## Computed maximum gap near the Fermi level and maximum shift of a host atom for a set of point defects in crystals that contain indium

The following table contains the calculated maximum gap near the Fermi level and maximum shift of a host atom for 15 point defects in crystals that contain indium. All values were obtained with PBE in VASP 6.6.1.

| crystal | crystal structure | defect | max. gap near the Fermi level (eV) | max. shift of a host atom (Å) |
|---|---|---|---|---|
| Al2GaInO6 | Cm | Al vacancy (6-fold site), cell of 29 atoms | 2.4 | 0.468 |
| Al5Ga2InN8 | P-42m | In-on-Al antisite (site 2 of 2), cell of 32 atoms | 2.2 | 0.200 |
| Sc2GaInO6 | R3 | O vacancy (site 2 of 2), cell of 39 atoms | 2.1 | 0.526 |
| Al2GaInN4 | P-42m | F interstitial, cell of 33 atoms | 1.8 | 0.182 |
| Ga4InP5 | Imm2 | In-on-Ga antisite (site 2 of 2), cell of 30 atoms | 1.2 | 0.143 |
| ScInCu2O4 | P-3m1 | Sc-on-In antisite, −1% biaxial strain in the (0001) plane, cell of 32 atoms | 1.0 | 0.052 |
| Al3InSb4 | Pmm2 | In-on-Al antisite (site 2 of 2), cell of 32 atoms | 0.7 | 0.128 |
| In2CdO4 | spinel | In-on-Cd antisite, cell of 28 atoms | 0.6 | 0.085 |
| AlGaIn2N4 | Pm | Ga vacancy, cell of 31 atoms | 0.5 | 0.419 |
| Ga4InN5 | R3m | In-on-Ga antisite (site 3 of 4), cell of 30 atoms | 0.5 | 0.186 |
| Al2Ga3In3N8 | P3m1 | In-on-Ga antisite (site 2 of 3), cell of 48 atoms | 0.5 | 0.167 |
| Al3In3SbAs5 | Cm | As vacancy (next to 2 Al and 2 In), cell of 35 atoms | 0.4 | 0.546 |
| AlInCdO4 | R3m | O vacancy (site 2 of 4), cell of 27 atoms | 0.4 | 0.261 |
| InBiSe3 | – | Se vacancy (next to 1 Bi and 2 In), sheet, cell of 19 atoms | 0.3 | 0.293 |
| AlInSe3 | R3c | Al vacancy, cell of 29 atoms | 0.3 | 0.234 |

The largest maximum shift of a host atom in the set belonged to the As vacancy in Al3In3SbAs5, at 0.546 Å, while the Sc-on-In antisite in ScInCu2O4 had the smallest maximum shift of a host atom, at 0.052 Å. No clear relation between the maximum gap near the Fermi level and the maximum shift of a host atom was found in this table.